**Density, bulk modulus and shear modulus across crystals that contain bismuth**

Calculations with PET-OMat-S in UPET 0.3.1 gave the density, bulk modulus and shear modulus listed here. The table holds 11 crystals that contain bismuth.

\begin{tabular}{lrrrr}
\hline
crystal & structure & density (g/cm³) & bulk modulus (GPa) & shear modulus (GPa) \\
\hline
Mn6SnBi & P-6m2 & 9.865 & 136.80 & 80 \\
Pt4Bi5P3 & R3 & 11.945 & 103.31 & 37 \\
AlCu6Bi & Pmm2 & 8.912 & 95.95 & 28 \\
LaTiBi2O6 & R3 & 7.666 & 88.09 & 26 \\
GaFe3Bi & R-3m & 9.510 & 87.37 & 46 \\
Al2BiSb & Pm & 5.019 & 43.84 & 25 \\
Li2Mg2BiAs & Pmm2 & 4.688 & 41.58 & 26 \\
Ga2In2Bi3As & Pmm2 & 6.492 & 34.98 & 18 \\
Ga4InBi5 & R3m & 6.796 & 34.76 & 17 \\
BaCaLi2Bi2 & P-3m1 & 5.644 & 28.71 & 23 \\
CsK3Ag2Bi2 & Pm & 4.615 & 13.70 & 6 \\
\hline
\end{tabular}

The highest density in the table belongs to Pt4Bi5P3. The lowest belongs to CsK3Ag2Bi2. Sort the crystals by density. The bulk modulus then mostly rises along the list. So a higher density tends to go with a higher bulk modulus. Compare Ga4InBi5 with Al2BiSb. Ga4InBi5 has the higher density: 6.796 g/cm³ against 5.019 g/cm³. Its bulk modulus is lower, though: 34.76 GPa against 43.84 GPa.